## Formation energy and density of states near the Fermi level for a set of crystals of two elements

The table below lists the formation energy and density of states near the Fermi level of 12 crystals of two elements, as calculated with PBEsol in SIESTA.

| crystal | structure | formation energy (eV/atom) | DOS within 0.2 eV of the Fermi level (states/eV per atom) |
|---|---|---|---|
| Ni8W | I4/mmm | −0.0814 | 1.206 |
| NiCu5 | P-3m1 | 0.0048 | 0.435 |
| Nb7Mo | Pm-3 | 0.1000 | 1.343 |
| CuPt8 | I4/mmm | −0.0452 | 1.290 |
| Zn2Al5 | C2/m | 0.0143 | 0.358 |
| Ta3Ru | Cmcm | −0.2447 | 0.489 |
| Zr2Ti3 | R-3m | 0.1190 | 1.852 |
| TiAl | R-3m | −0.1912 | 1.084 |
| BaIn4 | I4/mmm | −0.4310 | 0.256 |
| WN | P6_3/mmc | −0.6079 | 0.306 |
| Ni2Rh | CdI2 type | 0.0811 | 1.541 |
| Fe3Ge | P6_3/mmc | −0.0944 | 0.639 |

For most entries, a higher density of states near the Fermi level is accompanied by a higher formation energy. TiAl and Zn2Al5 run against this tendency. Although TiAl has the higher density of states near the Fermi level (1.084 states/eV per atom, compared with 0.358 states/eV per atom for Zn2Al5), its formation energy of −0.1912 eV/atom is lower than the 0.0143 eV/atom of Zn2Al5.

Another deviation is observed for Ni8W relative to NiCu5. The density of states near the Fermi level of Ni8W is higher (1.206 states/eV per atom versus 0.435 states/eV per atom), whereas the formation energy of Ni8W, at −0.0814 eV/atom, is lower than that of NiCu5, at 0.0048 eV/atom. Of the crystals listed, Zr2Ti3 has the highest formation energy, at 0.1190 eV/atom, and WN the lowest, at −0.6079 eV/atom.